Calculations with HSE06@PBE in GPAW were carried out for 9 films that contain hydrogen, and the resulting ionisation energy, electron affinity and minimum direct gap are collected in the table. Structural relaxation was done separately with PBE, and the relaxed structures were used as input.

| crystal | crystal structure | film | ionisation energy (eV) | electron affinity (eV) | minimum direct gap (eV) |
|---|---|---|---|---|---|
| LiHF2(11-20) | R-3m | 7.6 Å | 10.51 | 1.03 | 9.5 |
| Mg2HF3(100) | – | 9 Å, H at the surface | 7.42 | 1.75 | 6.4 |
| Na4H3F(110) | P4/mmm | 9.6 Å | 5.09 | 0.78 | 4.4 |
| CaMgH4(100) | P2_1/m | 11.5 Å | 6.48 | 2.71 | 4.2 |
| RbH(001) | rock salt | 9.0 Å | 4.24 | 0.68 | 3.9 |
| Li5H2I3(110) | – | 11 Å, H at the surface | 4.70 | 1.21 | 3.5 |
| CsRbH2(11-20) | R-3m | 11.0 Å | 3.73 | 0.78 | 3.0 |
| Si4H(111) | – | 13 Å, H-capped, H at the surface | 5.10 | 3.48 | 2.4 |
| CaGaGeH(11-20) | P3m1 | 6.2 Å | 4.25 | 3.42 | 0.9 |

In terms of minimum direct gap, LiHF2(11-20) comes out on top with 9.5 eV, and CaGaGeH(11-20) at the bottom with 0.9 eV. Where a crystal has a higher ionisation energy than another, its minimum direct gap is in most cases larger as well.

An exception is found for Si4H(111) and RbH(001): Si4H(111) has the higher ionisation energy of the two (5.10 eV against 4.24 eV), yet its minimum direct gap is smaller (2.4 eV against 3.9 eV). The 3 crystals that contain fluorine have a mean minimum direct gap of 6.8 eV. For the remaining crystals it is 3.0 eV.